Density and volume per atom across crystals that contain arsenic

The table lists the density and volume per atom of 7 crystals that contain arsenic, calculated with PW91 in VASP.

\begin{tabular}{lrrr}
\hline
crystal & structure & density (g/cm³) & volume per atom (Å³) \\
\hline
YAlAsP & Pmm2 & 3.402 & 27.06 \\
AlInAsP & Pmm2 & 4.143 & 24.82 \\
GaAlAs2 & P-4m2 & 4.333 & 23.62 \\
AlGa2As3 & I-4m2 & 4.577 & 23.65 \\
GaTlAsP & R3m & 6.039 & 26.12 \\
Cd2AsH & P4/mmm & 6.592 & 18.94 \\
WBiAs & Pmn2\_1 & 11.260 & 22.99 \\
\hline
\end{tabular}

As a rule, a larger volume per atom goes with a lower density in this table. One exception: GaTlAsP has a larger volume per atom than GaAlAs2 (26.12 Å³ against 23.62 Å³), while its density is higher (6.039 g/cm³ against 4.333 g/cm³). Despite a larger volume per atom, GaTlAsP has the higher density. Its atoms weigh 95.0 u on average against 61.6 u for GaAlAs2, and since density is mean atomic mass over volume per atom, the heavier atoms explain the result. The volume per atom ranges from 18.94 Å³ for Cd2AsH to 27.06 Å³ for YAlAsP. Averaged over the 3 crystals that contain phosphorus, the volume per atom is 26.00 Å³. The remaining crystals average 22.30 Å³.

Some of these crystals exist only on paper, and calculations of this kind cannot show whether all of them can be made.